**Table of maximum atomic spin moment and density for crystals that contain magnesium**

For 10 crystals that contain magnesium we calculated maximum atomic spin moment and density with PBE, using VASP 6.6.1, and collected the results in the table. As is usual for PBE, the volumes are likely slightly too large and the densities slightly too low. These results do not show that each crystal can be made. Some of them exist only on paper.

```
crystal	structure	max. spin moment of an atom (μB)	density (g/cm³)
MgCo6Ge6	P6/mmm	0.00	7.88
MgCuS2	P-6m2	0.16	3.08
MgCdCu4O6	Cm	0.28	5.35
Mg5CuO6	C2/m	0.59	4.04
CaMgNi4O8	I-4	0.72	4.63
TmMg	CsCl type	1.28	5.59
Mg2Co2N	P4/mmm	1.51	4.55
MgMn2Al4Ni	Pmmm	2.55	4.44
MgMn3Ni8Sn4	Pm-3m	3.54	8.35
MgFe2O4	spinel	3.93	4.29
```

The highest density in the table belongs to MgMn3Ni8Sn4, at 8.35 g/cm³. At the other end is MgCuS2, with 3.08 g/cm³. In this table, the density and the maximum atomic spin moment are not related in any clear way.